### Crystals of two elements: computed density and formation energy

For 17 crystals of two elements, the density and formation energy were obtained from vdW-DF-cx calculations carried out in SIESTA 5.4.2, and the results are compiled below.

| crystal | structure | density (g/cm³) | formation energy (eV/atom) |
|---|---|---|---|
| HfCl4 | P2/c | 4.0 | -2.123 |
| BN | wurtzite | 3.4 | -1.605 |
| GeO2 | P6_222 | 3.5 | -1.563 |
| BN | Fmm2 | 2.4 | -1.504 |
| CaPd2 | cubic Laves | 7.6 | -0.724 |
| GaS | NiAs type | 4.6 | -0.579 |
| LuIn3 | Cu3Au type | 9.2 | -0.364 |
| GeSe | NiAs type | 5.4 | -0.229 |
| VGa | P4/mmm | 7.3 | -0.187 |
| In2Au3 | P-3m1 | 12.9 | -0.105 |
| VMo | Cmmm | 8.5 | -0.103 |
| CuPd | CsCl type | 10.8 | -0.101 |
| NaSi | C2/c | 1.8 | -0.022 |
| ReMo2 | Fmmm | 13.7 | 0.072 |
| CuAg | CsCl type | 10.0 | 0.123 |
| CoRu | CsCl type | 10.9 | 0.347 |
| RuMo | CsCl type | 11.1 | 0.350 |

In most cases, the formation energy is higher where the density is higher. One counterexample is found in CaPd2, whose density is higher than that of NaSi (7.6 g/cm³ against 1.8 g/cm³) while its formation energy is lower (-0.724 eV/atom against -0.022 eV/atom). The 3 crystals that contain molybdenum show a mean formation energy of 0.106 eV/atom, compared with -0.617 eV/atom for the remaining ones.